**Crystals that contain cadmium: formation energy and band gap**

The table lists the formation energy and band gap of 9 crystals that contain cadmium. All values were calculated with PBEsol in Quantum ESPRESSO.

| crystal | formation energy (eV/atom) | band gap (eV) |
|---|---|---|
| Na4MgCdCl8 (P2/m) | -1.715 | 3.97 |
| ScCd2CuS4 (I-42m) | -0.886 | 1.35 |
| MgZnCdTe3 (P6_3mc) | -0.504 | 0.96 |
| MgCdCu4Si2Se8 (Pm) | -0.436 | 0.56 |
| Zn4CdO5 (I-4m2) | -1.360 | 0.25 |
| CdNi2Si (P6_3/mmc) | -0.286 | 0.00 |
| Cd4HgSe5 (R3m) | -0.482 | 0.00 |
| CdCuO2 (P3m1) | -0.689 | 0.00 |
| ZnCd3 (Cu3Au type) | 0.074 | 0.00 |

The mean band gap is 1.83 eV for the 3 crystals that contain magnesium. It is 0.27 eV for all other crystals listed. There is an inverse tendency between band gap and formation energy. Crystals with a larger band gap mostly show a lower formation energy. An example against the trend is MgCdCu4Si2Se8. Its band gap of 0.56 eV exceeds the 0.00 eV of CdCuO2. Its formation energy of -0.436 eV/atom is nonetheless higher than that of CdCuO2, which is -0.689 eV/atom. With PBEsol, calculated band gaps tend to come out smaller than measured band gaps.